### Calculated density and maximum zone-centre phonon frequency without LO shift of crystals of space group I-4

This table collects density and maximum zone-centre phonon frequency without LO shift for 9 crystals of space group I-4, each calculated with PET-OMat-S in UPET 0.3.1.

```
crystal,density (g/cm³),"max. phonon at Γ, no LO shift (cm⁻¹)"
ZnCu2PbSe4,6.04,194
AlGaAu2S4,5.96,408
Be4HgTe5,5.81,461
AlGaCu2Te4,5.42,292
MgGa2GeN4,5.11,667
AlGaCu2Se4,5.00,333
Zn4SiSnO8,4.93,823
Si5GeN8,3.83,921
LiSiBO4,2.68,971
```

Maximum zone-centre phonon frequency without LO shift ranges from 194 cm⁻¹ for ZnCu2PbSe4 up to 971 cm⁻¹ for LiSiBO4. Crystals with a higher maximum zone-centre phonon frequency without LO shift mostly have a lower density. AlGaAu2S4 and AlGaCu2Te4 go against this: AlGaAu2S4 has the higher maximum zone-centre phonon frequency without LO shift of the two (408 cm⁻¹ against 292 cm⁻¹), yet its density is higher, 5.96 g/cm³ against 5.42 g/cm³.